The following table gathers 9 crystals of the CdI2 type, together with their density of states near the Fermi level, volume per atom and lattice parameter c as calculated at the r2SCAN+SOC level in the unnamed code.

```
crystal  DOS within 0.2 eV of the Fermi level (states/eV per atom)  volume per atom (Å³)   c (Å)
Zr2S                                                         0.354                 20.33  5.6562
Zr2C                                                         0.605                 17.46  5.4521
Hf2C                                                         0.630                 16.41  5.2957
Zr2N                                                         0.901                 16.42  5.2576
Hf2N                                                         0.676                 15.46  5.1547
Ta2C                                                         0.201                 13.78  4.9417
Ti2C                                                         0.702                 13.28  4.9159
Ti2N                                                         0.963                 12.34  4.7793
W2C                                                          0.463                 12.47  4.6523
```

- The lattice parameter c is largest for Zr2S, at 5.6562 Å, and smallest for W2C, at 4.6523 Å.
- There is a general tendency in the table for the volume per atom to increase as the lattice parameter c increases.
- Not every pair follows the trend. Compare Hf2C and Zr2N: the lattice parameter c is 5.2957 Å for Hf2C and 5.2576 Å for Zr2N, while the volume per atom is 16.41 Å³ and 16.42 Å³, so here the volume per atom is smaller for the crystal whose lattice parameter c is larger.
- Averaged over the 3 crystals that contain zirconium, the lattice parameter c comes to 5.4553 Å, compared with 4.9566 Å for the rest of the table.